**Calculated mean nearest-neighbour distance and effective electron mass for crystals that contain germanium**

This table contains calculated values of mean nearest-neighbour distance and effective electron mass for 12 crystals that contain germanium. The calculations used LAK and were carried out in VASP. Unlike the other quantities, the mean atomic mass requires no calculation of the crystal. It is fixed by the formula.

| crystal | mean atomic mass (u) | mean nearest-neighbour distance (Å) | electron mass (mₑ) |
|---|---|---|---|
| GeCO4 (F-43m) | 25 | 1.4303 | 0.50 |
| SiGeO4 (F-43m) | 27 | 1.6217 | 0.51 |
| Ge3C5 (P-43m) | 35 | 1.7982 | 0.31 |
| YTaGe2O8 (I-4m2) | 45 | 1.8262 | 1.87 |
| HfSiGe2O8 (Immm) | 40 | 1.8526 | 0.34 |
| HfSiGeSnO8 (Imm2) | 44 | 1.8612 | 0.33 |
| GeO2 (rutile) | 35 | 1.8966 | 0.25 |
| GeSnO4 (P-42_1m) | 43 | 1.9370 | 0.23 |
| HfGeO4 (Cmmm) | 53 | 1.9388 | 0.38 |
| ZrGe2SnO6 (R3m) | 45 | 2.0065 | 0.73 |
| ZrHfGe2O6 (Pmm2) | 51 | 2.0499 | 0.51 |
| Si2Ge3Sn (Cm) | 65 | 2.4674 | 0.08 |

Of all entries, YTaGe2O8 has the largest effective electron mass, 1.87 mₑ, and Si2Ge3Sn the smallest, 0.08 mₑ. No clear relation between effective electron mass and mean nearest-neighbour distance is seen in this table.